# Table of mean nearest-neighbour distance, effective electron mass, formation energy and density for crystals that contain aluminium

Calculated data: mean nearest-neighbour distance, effective electron mass, formation energy and density of 13 crystals that contain aluminium. Method: PBEsol. Program: VASP 6.6.1.

| crystal | structure | mean nearest-neighbour distance (Å) | electron mass (mₑ) | formation energy (eV/atom) | density (g/cm³) |
|---|---|---|---|---|---|
| Al2In3As3P2 | R3m | 2.488 | 0.06 | -0.29 | 4.6 |
| Al3Ga3InAs7 | Cm | 2.464 | 0.06 | -0.34 | 4.7 |
| Al3GaSb4 | P-43m | 2.661 | 0.11 | -0.11 | 4.5 |
| AlGa4N5 | R3m | 1.928 | 0.19 | -0.79 | 5.6 |
| ScAlGaN3 | Cm | 1.932 | 0.27 | -1.23 | 4.2 |
| Al4GaAs2P3 | R3m | 2.389 | 0.33 | -0.49 | 3.3 |
| CaAlNO | Pmc2_1 | 1.942 | 0.35 | -2.09 | 3.0 |
| Rb4Al3GaO8 | P-4m2 | 2.142 | 0.38 | -2.38 | 3.9 |
| Mg2ScAl3O8 | R-3m | 1.944 | 0.44 | -3.13 | 3.6 |
| AlGaAg2O4 | P-6m2 | 1.990 | 0.45 | -1.69 | 6.8 |
| Al2AgAuO4 | C2/m | 1.955 | 0.66 | -2.03 | 8.0 |
| LaAlSe3 | R-3c | 2.609 | 0.69 | -1.33 | 5.7 |
| HfAl2MoO8 | Cm | 1.831 | 1.98 | -2.82 | 5.3 |

Formation energy and effective electron mass tend to move in opposite directions. Where the formation energy is higher, the effective electron mass is mostly smaller. An example that breaks the trend is LaAlSe3, whose formation energy of -1.33 eV/atom is higher than the -2.38 eV/atom of Rb4Al3GaO8, but whose effective electron mass of 0.69 mₑ is larger than the 0.38 mₑ of Rb4Al3GaO8. The mean formation energy is -2.36 eV/atom over the 6 crystals that contain oxygen. Over the others it is -0.65 eV/atom.

These calculations do not show whether all of these crystals can be made. Some exist only on paper.